Computed bulk modulus, shear modulus and formation energy for a set of crystals of space group Pm that contain germanium

This section turns to 21 crystals of space group Pm that contain germanium, whose bulk modulus, shear modulus and formation energy were computed with MACE-MPA-0 as implemented in MACE 0.3.16 and are listed in the table that follows. Whereas the other quantities were calculated, the mean atomic mass is obtained directly from the formula of each crystal.

```
crystal        bulk modulus (GPa)  shear modulus (GPa)  mean atomic mass (u)  formation energy (eV/atom)
Ge6SnPb                      53.0                   23                 95.21                        0.11
Si5Ge2Sn                     75.2                   37                 50.55                        0.06
Ni3PdGe4                    120.3                   48                 71.63                       -0.33
NiPd2RuGe4                  123.4                   44                 82.89                       -0.35
CoPdSiGe                    153.6                   61                 66.52                       -0.38
Pd4SiGe3                    116.0                   44                 83.96                       -0.48
Pd2Pt2SiGe3                 136.8                   46                106.12                       -0.50
NiPdPt2Si2Ge2               151.8                   55                 94.59                       -0.51
Pd3PtSi2Ge2                 131.5                   50                 89.47                       -0.52
Pd2PtIrSi2Ge2               150.9                   58                100.20                       -0.52
CoPt5Si5Ge                  190.8                   62                103.95                       -0.53
NiPt7Si5Ge3                 170.2                   59                111.41                       -0.59
Ti5Ni4Pt4Ge3                140.9                   38                 92.02                       -0.59
PdPt3Si3Ge                  169.0                   61                106.07                       -0.61
Pt3IrSi3Ge                  195.9                   71                116.79                       -0.64
Hf2TiCo3SiGe2               174.1                   80                 83.89                       -0.68
ZrTiSiGe                    146.4                   85                 59.95                       -0.74
Ti3Co2NiSi2Ge               181.3                   78                 49.88                       -0.74
CdGeH2O4                    108.7                   56                 31.38                       -1.40
SiGePb2O8                   153.6                   75                 53.59                       -1.50
SiGeSn2O8                   202.5                  109                 38.84                       -1.96
```

Looking across the table, the shear modulus is mostly higher where the bulk modulus is higher, even if this does not hold for every pair of crystals. The comparison between NiPt7Si5Ge3 and ZrTiSiGe does not fit this picture. The bulk modulus of NiPt7Si5Ge3 is 170.2 GPa, higher than the 146.4 GPa of ZrTiSiGe, but the shear modulus of NiPt7Si5Ge3 is lower, at 59 GPa compared with 85 GPa. Another case runs against the trend. Although the bulk modulus of Ti5Ni4Pt4Ge3 is higher than that of CdGeH2O4 (140.9 GPa versus 108.7 GPa), the shear modulus of Ti5Ni4Pt4Ge3 is lower, at 38 GPa compared with 56 GPa. The 16 crystals that contain silicon have a mean bulk modulus of 156.2 GPa, while the remaining ones have a mean of 109.3 GPa.